Set out below are the elastic constant C33, mean nearest-neighbour distance, elastic constant C44 and elastic constant C11 of 12 crystals of space group R-3. Every value was calculated with MACE, using MACE-MPA-0.

```
crystal      C33 (GPa)  mean nearest-neighbour distance (Å)  C44 (GPa)  C11 (GPa)
Li2PtOsO6       194.29                               1.9432      85.94     233.32
FeNi3S8         200.82                               2.1785      66.14     207.58
Ca2LaIrO6       162.06                               2.1065      44.19     201.73
FeNiC2O6        144.92                               1.4635      34.72     230.80
Sr2LaIrO6       155.08                               2.1413      28.88     190.50
RbSn2Sb3O12      94.67                               1.9814      28.24      43.59
La2FeBiO6       125.51                               2.1507      23.82     190.53
Li16Ta2As8O      76.66                               2.4147      22.47      70.04
FeNiSi2O6       141.35                               1.7045      22.13     224.19
MgGeS3          105.22                               2.4217      18.44     120.15
GaInS3          124.75                               2.4642      15.69     120.55
FeNiGe2O6       143.31                               1.9310      15.68     297.24
```

The extremes of elastic constant C11 are found in FeNiGe2O6 (297.24 GPa) and RbSn2Sb3O12 (43.59 GPa). There is a general tendency for the elastic constant C11 to be higher in those crystals whose elastic constant C33 is higher. Compare FeNi3S8 with FeNiGe2O6. With 200.82 GPa against 143.31 GPa, FeNi3S8 has a higher elastic constant C33, yet its elastic constant C11 of 207.58 GPa is lower than the 297.24 GPa of FeNiGe2O6. No monotonic trend in elastic constant C11 is seen in the series FeNiC2O6 230.80 GPa, FeNiSi2O6 224.19 GPa, FeNiGe2O6 297.24 GPa, although only one element changes, moving down its group. If one separates the 4 crystals that contain nickel from the others, the mean elastic constant C11 is 239.95 GPa in the first group and 146.30 GPa in the second.